The density of states near the Fermi level and mean nearest-neighbour distance of 19 crystals of two elements are shown below. They were computed with Quantum ESPRESSO 7.5 at the optB88-vdW level.

| crystal | DOS within 0.2 eV of the Fermi level (states/eV per atom) | mean nearest-neighbour distance (Å) |
|---|---|---|
| WSi2 (I4/mmm) | 0.09 | 2.6151 |
| SnP3 (R-3m) | 0.24 | 2.3670 |
| CdAg (CsCl type) | 0.26 | 2.9178 |
| MgAu (CsCl type) | 0.28 | 2.8523 |
| MgAg (CsCl type) | 0.28 | 2.8721 |
| CuAu3 (Cmmm) | 0.31 | 2.8340 |
| ZrN (rock salt) | 0.34 | 2.2976 |
| CuSe (P4_2/mmc) | 0.36 | 2.4245 |
| MgPd (CsCl type) | 0.41 | 2.7475 |
| LiMg (CsCl type) | 0.41 | 2.9713 |
| TaN (rock salt) | 0.43 | 2.2090 |
| HfW2 (cubic Laves) | 0.44 | 2.8426 |
| ZrW2 (cubic Laves) | 0.46 | 2.8582 |
| MoAs (NiAs type) | 0.54 | 2.5644 |
| CuO (P4_2/mmc) | 0.55 | 1.9529 |
| HgSe (rock salt) | 0.57 | 2.8978 |
| ScAg (CsCl type) | 0.84 | 2.9584 |
| Ta2Mo (I4/mmm) | 0.92 | 2.7763 |
| MgSc (CsCl type) | 1.26 | 3.0933 |

These crystals show no clear trend in the mean nearest-neighbour distance with the density of states near the Fermi level. MgSc has the largest mean nearest-neighbour distance in the table (3.0933 Å). The smallest belongs to CuO (1.9529 Å).